This table covers density and mean nearest-neighbour distance for 9 crystals of two elements. The numbers come from calculations. They were run in tblite with GFN1-xTB. The mean atomic mass is not a calculated result. It follows from the formula.

| crystal | structure | density (g/cm³) | mean nearest-neighbour distance (Å) | mean atomic mass (u) |
|---|---|---|---|---|
| CuCl | CsCl type | 5.3 | 2.73 | 49.5 |
| GeSn3 | R3m | 5.7 | 2.67 | 107.2 |
| Ge15Sn | P3m1 | 5.1 | 2.51 | 75.5 |
| Si7Sn5 | Cm | 4.2 | 2.48 | 65.8 |
| Si3Ge5 | P3m1 | 4.0 | 2.47 | 55.9 |
| SiGe | wurtzite | 3.6 | 2.47 | 50.4 |
| Si3C | Pmma | 2.4 | 2.15 | 24.1 |
| SiC | Cm | 3.0 | 1.79 | 20.0 |
| SiC | Pmma | 2.9 | 1.79 | 20.0 |

Compare the density with the mean nearest-neighbour distance. Crystals with a higher density mostly have a larger mean nearest-neighbour distance too. This is a tendency, not a rule. SiC (Cm) and Si3C break this trend. SiC (Cm) has the higher density of the two, 3.0 g/cm³ against 2.4 g/cm³. Yet its mean nearest-neighbour distance is smaller: 1.79 Å against 2.15 Å.